## Calculated effective hole mass, formation energy and minimum direct gap for crystals that contain antimony

Here we have 9 crystals that contain antimony, and the table gives their effective hole mass, formation energy and minimum direct gap as we calculate them with PBEsol in GPAW 26.7.0. The mean atomic mass in the table doesn't come from the calculations. We get it straight from the formula.

| crystal | hole mass (mₑ) | formation energy (eV/atom) | mean atomic mass (u) | minimum direct gap (eV) |
|---|---|---|---|---|
| MgGeSb2 (I-42d) | 0.08 | -0.0427 | 85 | 0.3 |
| Al8Sb4AsP3 (R3m) | 0.22 | -0.2621 | 54 | 0.4 |
| Al8Sb3AsP4 (R3m) | 0.23 | -0.3195 | 49 | 0.5 |
| Al2SbAs (Pmn2_1) | 0.34 | -0.2576 | 63 | 0.8 |
| Al5SbAs4 (Cm) | 0.37 | -0.3564 | 56 | 1.2 |
| SbPS4 (I-4) | 0.52 | -0.1500 | 47 | 0.9 |
| Cu3SbS3 (R3c) | 0.71 | -0.2110 | 58 | 1.2 |
| GaCdSbS4 (I-4) | 0.81 | -0.3854 | 62 | 1.3 |
| Sb3AsS3 (R3m) | 1.03 | -0.0736 | 77 | 1.8 |

Of all these crystals, MgGeSb2 shows the smallest minimum direct gap at 0.3 eV, while Sb3AsS3 reaches 1.8 eV, the largest minimum direct gap here. The table shows a clear tendency. Crystals whose effective hole mass is larger mostly have a minimum direct gap that is larger too.

Take SbPS4 and Al5SbAs4. The effective hole mass of SbPS4 is larger, 0.52 mₑ against 0.37 mₑ, but its minimum direct gap, 0.9 eV, is smaller than that of Al5SbAs4, 1.2 eV. Group the 4 crystals that contain sulfur together, and their mean minimum direct gap comes to 1.3 eV. The rest come to 0.6 eV.